Longitudinal speed of sound and Debye temperature of crystals that contain bismuth, calculated values

I calculated the longitudinal speed of sound and Debye temperature of 12 crystals that contain bismuth with LDA in SIESTA 5.4.2. The results are in the table. Unlike the other columns, the mean atomic mass follows directly from the formula.

```
crystal           structure  mean atomic mass (u)  longitudinal speed of sound (km/s)  elastic Debye temperature (K)
InBi            zinc blende                161.90                               2.907                            148
Bi3Sb5                  R3m                154.47                               3.074                            178
InCdBiTe                R3m                140.95                               3.144                            158
YNiBi          half-Heusler                118.86                               4.419                            305
In2BiP                P-4m2                117.40                               3.483                            188
GaInBiAs                R3m                117.11                               3.557                            205
Mg2CdBi2              P-3m1                115.80                               2.812                            114
CaMg2Bi2              P-3m1                101.33                               3.634                            229
Ba2BiAsO6             Fm-3m                 65.46                               5.623                            422
In3BiO6                  R3                 64.94                               5.297                            365
TiBiO3     cubic perovskite                 60.97                               5.744                            373
NaLi5Bi2               P3m1                 59.46                               3.398                            249
```

The Debye temperature ranges from 114 K for Mg2CdBi2 to 422 K for Ba2BiAsO6. In most cases, the crystal with the higher Debye temperature also has the higher longitudinal speed of sound. NaLi5Bi2 and GaInBiAs go against this. The Debye temperature of NaLi5Bi2 is higher (249 K against 205 K), but its longitudinal speed of sound is lower (3.398 km/s against 3.557 km/s). The 3 crystals that contain oxygen have a mean Debye temperature of 387 K. For the others the mean is 197 K.